### Minimum direct gap, electron affinity and ionisation energy for a set of films that contain arsenic

This data set holds 7 films that contain arsenic with their minimum direct gap, electron affinity and ionisation energy, all calculated with PBEsol using SIESTA. The crystal structures had been relaxed with PBE before these calculations.

| crystal | crystal structure | film | minimum direct gap (eV) | electron affinity (eV) | ionisation energy (eV) |
|---|---|---|---|---|---|
| HgAs2O6(11-20) | P-31m | 9.9 Å | 1.81 | 5.2 | 7.0 |
| BeGeAs2(11-20) | R3m | 9.7 Å | 0.23 | 4.8 | 5.1 |
| AlGa4SbAs4(100) | Imm2 | 8.3 Å | 0.85 | 3.9 | 4.7 |
| GaInSbAs(11-20) | R3m | 8.8 Å | 0.85 | 3.9 | 4.7 |
| Ga3AlAs4(11-20) | P3m1 | 4.1 Å | 1.90 | 3.6 | 5.5 |
| GaAs(110) | zinc blende | 4.1 Å | 1.84 | 3.6 | 5.2 |
| Ga2In3AsP4(11-20) | R3m | 4.1 Å | 2.00 | 3.5 | 5.4 |

In most pairs of crystals, the one with the larger minimum direct gap had the smaller electron affinity. An example that did not follow was HgAs2O6(11-20) against AlGa4SbAs4(100). The minimum direct gap was 1.81 eV for HgAs2O6(11-20) and 0.85 eV for AlGa4SbAs4(100), yet the electron affinity of HgAs2O6(11-20) (5.2 eV) was larger than that of AlGa4SbAs4(100) (3.9 eV). Although HgAs2O6(11-20) and GaAs(110) were close in minimum direct gap, at 1.81 eV and 1.84 eV, their electron affinities of 5.2 eV and 3.6 eV were clearly apart.